Density, formation energy and volume per atom calculated for crystals that contain yttrium

The following table summarizes the density, formation energy and volume per atom of 10 crystals that contain yttrium, as calculated with SevenNet 0.13.0 at the SevenNet-0 level.

```json
[
  {"crystal": "LaYSc2O6 (Pmn2_1)", "density (g/cm³)": 5.2, "formation energy (eV/atom)": -3.572, "volume per atom (Å³)": 13.1},
  {"crystal": "Y2Si2O7 (C2/m)", "density (g/cm³)": 3.9, "formation energy (eV/atom)": -3.264, "volume per atom (Å³)": 13.4},
  {"crystal": "YN (rock salt)", "density (g/cm³)": 5.7, "formation energy (eV/atom)": -1.727, "volume per atom (Å³)": 14.9},
  {"crystal": "YInN2 (Imm2)", "density (g/cm³)": 6.9, "formation energy (eV/atom)": -0.766, "volume per atom (Å³)": 14.0},
  {"crystal": "YBiO3 (P3m1)", "density (g/cm³)": 7.7, "formation energy (eV/atom)": -2.346, "volume per atom (Å³)": 14.9},
  {"crystal": "NaYSeS (Cm)", "density (g/cm³)": 3.8, "formation energy (eV/atom)": -1.787, "volume per atom (Å³)": 24.6},
  {"crystal": "LuYSc2O6 (P4/mmm)", "density (g/cm³)": 5.8, "formation energy (eV/atom)": -3.031, "volume per atom (Å³)": 12.9},
  {"crystal": "LaY3Sc4O12 (Pm)", "density (g/cm³)": 5.0, "formation energy (eV/atom)": -3.569, "volume per atom (Å³)": 12.8},
  {"crystal": "YTaGe2O8 (I-4)", "density (g/cm³)": 6.9, "formation energy (eV/atom)": -2.415, "volume per atom (Å³)": 10.9},
  {"crystal": "YNbO4 (Cmmm)", "density (g/cm³)": 4.9, "formation energy (eV/atom)": -2.989, "volume per atom (Å³)": 13.8}
]
```

A tendency for the formation energy to be higher in crystals whose volume per atom is larger can be seen in the table. An exception is found for LaYSc2O6 and YTaGe2O8. The volume per atom of LaYSc2O6 is larger (13.1 Å³ against 10.9 Å³), yet its formation energy is lower (-3.572 eV/atom against -2.415 eV/atom). An additional counterexample is provided by NaYSeS relative to YInN2. The larger volume per atom is found for NaYSeS (24.6 Å³, as opposed to 14.0 Å³), while the formation energy of NaYSeS, at -1.787 eV/atom, is lower than that of YInN2 at -0.766 eV/atom. Nearly the same volume per atom is calculated for YInN2 (14.0 Å³) and YNbO4 (13.8 Å³), while the values of the formation energy, -0.766 eV/atom and -2.989 eV/atom, are clearly different.